**Computed formation energy, mean nearest-neighbour distance and band gap across crystals of space group P3m1**

Listed are 11 crystals of space group P3m1 together with their formation energy, mean nearest-neighbour distance and band gap. The numbers come from calculations with WC, run in GPAW. The mean atomic mass in the table is taken from the formula, not from the calculations.

```
crystal	formation energy (eV/atom)	mean nearest-neighbour distance (Å)	mean atomic mass (u)	band gap (eV)
AlGa2Sb2As	-0.17	2.56	80.81	0.0
GeSn2C	0.63	2.22	80.52	0.0
ZrTaC	-0.61	2.22	94.73	0.0
Ga3SbAs2	-0.22	2.49	80.13	0.0
GaBP2	-0.12	2.08	35.62	0.2
AlBP2	-0.22	2.08	24.93	0.3
Al3AsP2	-0.55	2.38	36.30	1.2
InSiCN	-0.09	1.90	42.23	1.5
AlAgS2	-0.74	2.40	49.74	1.8
GaSiCN	-0.42	1.86	30.96	2.8
AlSiCN	-0.83	1.85	20.27	3.3
```

Crystals with a higher mean atomic mass tend to have a larger mean nearest-neighbour distance as well, though the trend has exceptions. The trend does not hold for ZrTaC compared with Ga3SbAs2. Although ZrTaC has the higher mean atomic mass, 94.73 u against 80.13 u, its mean nearest-neighbour distance of 2.22 Å is smaller than the 2.49 Å of Ga3SbAs2.

A further case is GeSn2C compared with AlAgS2: GeSn2C has a higher mean atomic mass, 80.52 u against 49.74 u, but a mean nearest-neighbour distance that is smaller, 2.22 Å against 2.40 Å. Of all entries, AlGa2Sb2As has the largest mean nearest-neighbour distance (2.56 Å) and AlSiCN has the smallest mean nearest-neighbour distance (1.85 Å). The band gaps here come from WC, which usually underestimates them relative to experiment. Not every crystal here has been made, and these calculations cannot tell which ones can be. Some exist only on paper.